# Maximum zone-centre phonon frequency without LO shift, elastic constant C13 and bulk modulus of crystals of four elements

Below are 15 crystals of four elements. Their maximum zone-centre phonon frequency without LO shift, elastic constant C13 and bulk modulus were calculated using PET-OMAD-S as implemented in UPET.

```json
[
  {"crystal": "GeSnTeSe", "structure": "R3m", "max. phonon at Γ, no LO shift (cm⁻¹)": 162.2, "C13 (GPa)": 26.9, "bulk modulus (GPa)": 40},
  {"crystal": "SrHfSb2Te2", "structure": "P4mm", "max. phonon at Γ, no LO shift (cm⁻¹)": 150.9, "C13 (GPa)": 26.9, "bulk modulus (GPa)": 49},
  {"crystal": "Li2PbSbN", "structure": "P4/mmm", "max. phonon at Γ, no LO shift (cm⁻¹)": 354.5, "C13 (GPa)": 29.7, "bulk modulus (GPa)": 55},
  {"crystal": "AlBSbP", "structure": "R3m", "max. phonon at Γ, no LO shift (cm⁻¹)": 669.4, "C13 (GPa)": 38.0, "bulk modulus (GPa)": 87},
  {"crystal": "Pb8TeSeS6", "structure": "R-3m", "max. phonon at Γ, no LO shift (cm⁻¹)": 214.7, "C13 (GPa)": 42.1, "bulk modulus (GPa)": 51},
  {"crystal": "Zn2HgSe2S", "structure": "I-4m2", "max. phonon at Γ, no LO shift (cm⁻¹)": 277.6, "C13 (GPa)": 52.9, "bulk modulus (GPa)": 62},
  {"crystal": "Ga5BP2N4", "structure": "P3m1", "max. phonon at Γ, no LO shift (cm⁻¹)": 883.4, "C13 (GPa)": 73.1, "bulk modulus (GPa)": 146},
  {"crystal": "Si3GeSnC3", "structure": "P3m1", "max. phonon at Γ, no LO shift (cm⁻¹)": 810.8, "C13 (GPa)": 84.5, "bulk modulus (GPa)": 138},
  {"crystal": "ZrHfAl4C5", "structure": "R3m", "max. phonon at Γ, no LO shift (cm⁻¹)": 783.1, "C13 (GPa)": 85.2, "bulk modulus (GPa)": 186},
  {"crystal": "Y3Sc2GaN6", "structure": "P3m1", "max. phonon at Γ, no LO shift (cm⁻¹)": 614.3, "C13 (GPa)": 90.1, "bulk modulus (GPa)": 180},
  {"crystal": "ZrMoCN", "structure": "P4/mmm", "max. phonon at Γ, no LO shift (cm⁻¹)": 569.3, "C13 (GPa)": 95.5, "bulk modulus (GPa)": 254},
  {"crystal": "HfTaNbC3", "structure": "I4mm", "max. phonon at Γ, no LO shift (cm⁻¹)": 649.1, "C13 (GPa)": 105.4, "bulk modulus (GPa)": 269},
  {"crystal": "ScAl2InN4", "structure": "P3m1", "max. phonon at Γ, no LO shift (cm⁻¹)": 767.7, "C13 (GPa)": 111.2, "bulk modulus (GPa)": 162},
  {"crystal": "TiTaAl2Ru4", "structure": "R-3m", "max. phonon at Γ, no LO shift (cm⁻¹)": 318.1, "C13 (GPa)": 144.8, "bulk modulus (GPa)": 218},
  {"crystal": "Nb2VCN2", "structure": "P3m1", "max. phonon at Γ, no LO shift (cm⁻¹)": 664.1, "C13 (GPa)": 220.7, "bulk modulus (GPa)": 290}
]
```

Of the crystals listed, 3 contain antimony. Their mean elastic constant C13 is 31.5 GPa, compared with 94.4 GPa for the rest. On the whole, the bulk modulus is higher where the elastic constant C13 is higher. The tendency does not hold for ScAl2InN4 against ZrHfAl4C5: the elastic constant C13 is higher for ScAl2InN4 (111.2 GPa against 85.2 GPa), whereas its bulk modulus is lower (162 GPa against 186 GPa).